Maximum atomic spin moment and maximum gap near the Fermi level of point defects in crystals that contain silicon

For 15 point defects in crystals that contain silicon I computed the maximum atomic spin moment and maximum gap near the Fermi level with r2SCAN in VASP 6.6.1, and the results are collected in the table below. These calculations start from structures that had already been relaxed with PBE.

```
crystal      crystal structure                                               defect  max. spin moment of an atom (μB)  max. gap near the Fermi level (eV)
Si2GeN4                  I-42d                           Al-doped, cell of 28 atoms                              0.07                                 3.5
ZrSiO4                  I4_1/a                                               25% In                              0.09                                 4.4
SiGe5N8                    I-4                           Bi-doped, cell of 28 atoms                              0.14                                 0.4
Si3Ge3N8                    C2                           Bi-doped, cell of 28 atoms                              0.16                                 0.9
SiGeSnN4                    Pm                           Bi-doped, cell of 28 atoms                              0.17                                 0.5
Si5SnC6                   P3m1                                              16.7% N                              0.18                                 0.8
GeSiC2                     R3m  C vacancy (next to 3 Ge and 1 Si), cell of 27 atoms                              0.20                                 1.6
Si2GeO6                     C2                                               25% Al                              0.23                                 4.6
SiGeSe2S2                   C2                           Br-doped, cell of 36 atoms                              0.24                                 0.7
TiSiC2                     R3m                         Ti vacancy, cell of 27 atoms                              0.39                                 0.5
HfSi3O8                     P2           Si vacancy (site 3 of 3), cell of 23 atoms                              0.47                                 4.5
Si3GeSn4O16               Imm2           Sn vacancy (site 3 of 4), cell of 23 atoms                              0.53                                 1.7
Cd3SiO5                 P4/nmm           Cd vacancy (5-fold site), cell of 35 atoms                              0.63                                 0.8
Hf2SiGeO8                  I-4                           Ta-doped, cell of 24 atoms                              0.75                                 3.5
TiPtSi            half-Heusler                                             12.5% Mn                              3.85                                 0.5
```

In this table the maximum atomic spin moment and the maximum gap near the Fermi level show no clear relation to each other.